**Results for crystals that contain arsenic: minimum direct gaps**

This page gives calculated minimum direct gaps for 18 crystals that contain arsenic. The calculations were done in VASP 6.6.1 at the LDA level. Before these calculations, all structures were relaxed with r2SCAN. The mean atomic mass in the table comes straight from the formula, not from the calculations.

```
crystal         structure  mean atomic mass (u)  minimum direct gap (eV)
Al2Ga3Sb4As          Imm2                  82.5                    0.177
Al2GaInSbAs3           P1                  73.1                    0.239
Al3Ga2InAs6          P3m1                  65.4                    0.251
MgInAsSe              R3m                  73.3                    0.429
ZnAs                 Pbca                  70.2                    0.531
Mg3As2              Pn-3m                  44.6                    0.655
Al5Sb2As3            Imm2                  60.3                    0.685
Al3GaSb2AsP            Pm                  62.5                    0.728
K4ZnAsP               R3m                  46.8                    0.772
Al2Ga3As5            Imm2                  63.8                    0.856
Al4AsP3              Amm2                  34.5                    1.336
Al5GaAs2P4             Cm                  39.9                    1.428
BaSrAs2O6              Cm                  47.1                    1.857
Al7As6P               R3m                  47.8                    1.895
MgBe2As2            P-3m1                  38.4                    2.353
B3AsP2               P3m1                  28.2                    2.626
BAs           zinc blende                  42.9                    3.243
YAsO4            I4_1/amd                  38.0                    3.902
```

Of all crystals in the table, YAsO4 has the largest minimum direct gap (3.902 eV) and Al2Ga3Sb4As the smallest minimum direct gap (0.177 eV). On the whole, the minimum direct gap and the mean atomic mass move in opposite directions: a larger minimum direct gap tends to come with a lower mean atomic mass. The trend breaks for Al2Ga3As5 and Mg3As2. Al2Ga3As5 has a minimum direct gap of 0.856 eV and Mg3As2 one of 0.655 eV, yet the mean atomic mass is 63.8 u for Al2Ga3As5 and 44.6 u for Mg3As2, so higher for Al2Ga3As5. We see this again for BAs compared with Al4AsP3: the minimum direct gap is 3.243 eV for BAs and 1.336 eV for Al4AsP3, so BAs has the larger minimum direct gap, but the mean atomic mass of BAs is higher at 42.9 u versus 34.5 u. The mean minimum direct gap is 0.306 eV for the 3 crystals that contain indium and 1.536 eV for all other crystals in the table.